This table covers 8 nickel vacancies in crystals that contain nickel. It gives their maximum shift of a host atom, defect formation energy and outward shift of the neighbours, calculated with PET-OMAD-S. The program was UPET.

```
crystal  crystal structure                                                                  defect  max. shift of a host atom (Å)  defect formation energy (eV)  mean outward shift of neighbours (Å)
NiB                   Cmcm                                            Ni vacancy, cell of 23 atoms                          0.086                         1.397                                 -0.02
Al5Ni3                C2/m                              Ni vacancy (site 1 of 2), cell of 31 atoms                          0.108                         1.037                                  0.01
NiS               P4_2/mmc                                            Ni vacancy, cell of 31 atoms                          0.076                         0.814                                  0.01
Al4Ni3                C2/m                              Ni vacancy (8-fold site), cell of 34 atoms                          0.122                         0.594                                 -0.02
Ni3Sn                 Pmmn                              Ni vacancy (site 1 of 2), cell of 31 atoms                          0.121                         0.559                                 -0.02
NiAs             NiAs type                                            Ni vacancy, cell of 31 atoms                          0.144                         0.236                                 -0.05
Ni2P                 P-62m                              Ni vacancy (4-fold site), cell of 26 atoms                          0.141                         0.169                                 -0.10
NiTe             NiAs type  Ni vacancy, +0.5% biaxial strain in the (0001) plane, cell of 31 atoms                          0.045                        -0.394                                 -0.02
```

There is a negative tendency. Where the maximum shift of a host atom is larger, the outward shift of the neighbours is mostly smaller. Compare the Ni vacancy in Al5Ni3 and the Ni vacancy in NiTe. The maximum shift of a host atom of the Ni vacancy in Al5Ni3 is larger: 0.108 Å against 0.045 Å. But its outward shift of the neighbours is larger: 0.01 Å against -0.02 Å. Of all entries, the Ni vacancy in NiAs has the largest maximum shift of a host atom: 0.144 Å. At the other end is the Ni vacancy in NiTe, with 0.045 Å.